### Table of minimum direct gap and effective electron mass for crystals that contain oxygen

Here we collect the minimum direct gap and effective electron mass of 15 crystals that contain oxygen. The values come from calculations with PW91, run in SIESTA 5.4.2. The crystal structures had been relaxed with PBE before these calculations. The column for mean atomic mass does not come from the calculations. It is taken from the formula.

```
crystal,structure,minimum direct gap (eV),electron mass (mₑ),mean atomic mass (u)
ZrAl2PbO6,R32,2.859,2.056,44.8
Pb4BiSb3O14,R-3m,1.238,1.496,74.0
Fe2SnPbO6,R3,0.649,0.990,53.4
TaNbAg2O6,C2/c,2.280,0.813,58.6
SiO2,Pna2_1,6.018,0.725,20.0
Si2SnO6,C222,3.163,0.714,30.1
ZrTi3O8,C222,2.217,0.651,30.2
SrSnBi2O6,R32,0.698,0.591,72.0
Sr2ZrSnO6,P4/m,3.455,0.420,48.1
ZrSnPb2O6,I4mm,2.639,0.331,72.0
Hf3GeO8,Pmmm,1.219,0.320,61.3
SrAl2SnO6,R32,0.652,0.242,35.6
AlGa2InO6,R3,2.490,0.225,37.7
Ga2O3,C2/m,1.896,0.212,37.5
AlInCdO4,R3m,1.048,0.206,45.5
```

The minimum direct gap and the effective electron mass show no clear relation in this table. The mean effective electron mass is 1.218 mₑ for the 4 crystals that contain lead. It is 0.465 mₑ for the remaining ones. In this table, the effective electron mass of ZrAl2PbO6 is the largest, at 2.056 mₑ. That of AlInCdO4 is the smallest, at 0.206 mₑ.